# Densities for a set of crystals that contain aluminium

This table gives densities for 7 crystals that contain aluminium. None of these values are measured. They come from HSE06 calculations carried out in VASP. Keep in mind that the mean atomic mass is taken from the formula and is not an outcome of the calculations.

| crystal | mean atomic mass (u) | density (g/cm³) |
|---|---|---|
| Nb6AlPb (Pm-3) | 99.0 | 9.1 |
| Zn2AlCuTe4 (I-42m) | 91.5 | 5.3 |
| Zn4AlGaAg2Se8 (Amm2) | 75.4 | 5.2 |
| Al3InN4 (Pmm2) | 31.5 | 4.5 |
| Al3GaAg4S8 (C2) | 52.4 | 4.1 |
| Zn2AlAgS4 (I-42m) | 49.2 | 4.0 |
| AlGa3Te2S4 (Cm) | 62.0 | 3.9 |

Of all the crystals listed, Nb6AlPb has the highest density, at 9.1 g/cm³. The lowest value belongs to AlGa3Te2S4, at 3.9 g/cm³. The mean atomic mass and the density tend to go together in this table: a higher mean atomic mass usually comes with a higher density. Compare AlGa3Te2S4 with Al3InN4. Although AlGa3Te2S4 has the higher mean atomic mass (62.0 u versus 31.5 u), its density of 3.9 g/cm³ is lower than the 4.5 g/cm³ of Al3InN4. Comparing AlGa3Te2S4 with Al3InN4, the larger volume per atom of AlGa3Te2S4 (26.1 Å³, against 11.5 Å³) explains why it is less dense despite its heavier atoms. The 3 crystals that contain sulfur have a mean density of 4.0 g/cm³, compared with 6.0 g/cm³ for the others.